The table below lists the elastic constant C11 and elastic constant C12 of 19 crystals of two elements, as I calculated them with PBE+rVV10L in VASP.

| crystal | C11 (GPa) | C12 (GPa) |
|---|---|---|
| TaCu (P4/mmm) | 242.9 | 164.3 |
| GaN (zinc blende) | 255.9 | 135.7 |
| InN (rock salt) | 264.1 | 116.5 |
| ScN (rock salt) | 404.9 | 103.9 |
| SnC (zinc blende) | 200.2 | 93.7 |
| GaP (zinc blende) | 127.3 | 55.6 |
| CdS (wurtzite) | 79.9 | 49.2 |
| GaAs (zinc blende) | 101.6 | 45.0 |
| CdSe (wurtzite) | 67.0 | 41.4 |
| MoSe2 (R3m) | 172.0 | 40.6 |
| InAs (zinc blende) | 72.2 | 40.5 |
| GaSb (zinc blende) | 73.8 | 34.2 |
| CdTe (wurtzite) | 54.6 | 31.9 |
| InSb (zinc blende) | 56.2 | 30.9 |
| InAs (rock salt) | 140.0 | 28.2 |
| MgCl2 (CdI2 type) | 68.3 | 17.8 |
| SnSb (rock salt) | 132.0 | 17.2 |
| MgBr2 (CdI2 type) | 56.5 | 15.7 |
| MgI2 (CdI2 type) | 44.7 | 12.7 |

In this table the highest elastic constant C11 belongs to ScN, with 404.9 GPa, and the lowest elastic constant C11 to MgI2, with 44.7 GPa. I find that a higher elastic constant C11 usually goes with a higher elastic constant C12 here. The tendency does not hold for SnSb and CdSe. The elastic constant C11 of SnSb is higher (132.0 GPa against 67.0 GPa), but its elastic constant C12 (17.2 GPa) is lower than that of CdSe (41.4 GPa). Averaged over the 3 crystals that contain nitrogen, the elastic constant C11 is 308.3 GPa. For the rest it is 105.6 GPa.